The volume per atom, minimum direct gap and density of 11 crystals of three elements are collected here. Each value is the result of a calculation with PBEsol in VASP.

| crystal | volume per atom (Å³) | minimum direct gap (eV) | density (g/cm³) |
|---|---|---|---|
| Mg2SiO4 (Pbam) | 8.837 | 4.56 | 3.8 |
| Zr3HfO8 (P-42m) | 11.021 | 4.19 | 7.3 |
| CaGe6N8 (Imm2) | 13.590 | 3.16 | 4.8 |
| TiSnO4 (I4_1/amd) | 12.112 | 2.70 | 5.3 |
| Si4SnC5 (I-4) | 11.269 | 2.05 | 4.3 |
| Al2TeSe2 (P1) | 26.886 | 2.02 | 4.2 |
| LiTlO2 (I4_1/amd) | 11.921 | 1.39 | 8.5 |
| Zn4Se3S (Cm) | 21.606 | 1.38 | 5.1 |
| Li4AsF (R-3m) | 13.049 | 1.35 | 2.6 |
| Ga2SeS2 (Imm2) | 22.140 | 0.72 | 4.2 |
| Ag2AuI3 (Cmcm) | 27.837 | 0.18 | 7.9 |

As a rule here, the minimum direct gap is smaller in crystals whose volume per atom is larger. Not every crystal fits. CaGe6N8 has the larger volume per atom (13.590 Å³, against 11.921 Å³ for LiTlO2) but the larger minimum direct gap (3.16 eV, against 1.39 eV).